For 7 crystals of space group I-4m2, the mean nearest-neighbour distance and formation energy were calculated with PBEsol, using Quantum ESPRESSO, and are collected in the table that follows. Calculations such as these cannot tell us whether every crystal listed can actually be made, and some are known only on paper.

```
crystal,mean nearest-neighbour distance (Å),formation energy (eV/atom)
Ti2Al3N3O4,1.920,-1.465
Be2Cd3Se4S,2.421,-0.609
TaAl2Ir,2.731,-0.430
In5As4N,2.511,-0.054
In3BiP2,2.628,-0.049
B5SbAs2P2,2.042,-0.037
Ga2BSbAs2,2.345,0.085
```

For these crystals, knowing the formation energy tells us little about the mean nearest-neighbour distance. Of the crystals in the table, Ga2BSbAs2 has the highest formation energy, at 0.085 eV/atom, and Ti2Al3N3O4 the lowest, at −1.465 eV/atom. The mean formation energy is −0.002 eV/atom among the 3 crystals that contain arsenic and −0.638 eV/atom among the rest.